## Table of volume per atom and density of states near the Fermi level for crystals of space group I4/mmm

This table holds calculated volume per atom and density of states near the Fermi level for 7 crystals of space group I4/mmm. The method was LDA, run in Quantum ESPRESSO 7.5. The mean atomic mass is not a calculated result. It follows from the formula.

```
crystal  volume per atom (Å³)  DOS within 0.2 eV of the Fermi level (states/eV per atom)  mean atomic mass (u)
SnH2                     11.8                                                       0.22                    40
VNi3                     10.4                                                       0.63                    57
Cu                       10.9                                                       0.30                    64
LaNi2P2                  14.6                                                       0.35                    64
NbNi3                    11.6                                                       0.40                    67
TaNi3                    11.6                                                       0.36                    89
W4N3                     10.8                                                       0.67                   111
```

The volume per atom ranges from 10.4 Å³ for VNi3 to 14.6 Å³ for LaNi2P2. Where the volume per atom is larger, the density of states near the Fermi level is mostly lower. NbNi3 and Cu break the tendency. With 11.6 Å³, the volume per atom of NbNi3 is larger than the 10.9 Å³ of Cu. Its density of states near the Fermi level, 0.40 states/eV per atom, is higher than the 0.30 states/eV per atom of Cu. Compare Cu and W4N3. Their volume per atom is close, at 10.9 Å³ and 10.8 Å³. Their density of states near the Fermi level is far apart, at 0.30 states/eV per atom and 0.67 states/eV per atom.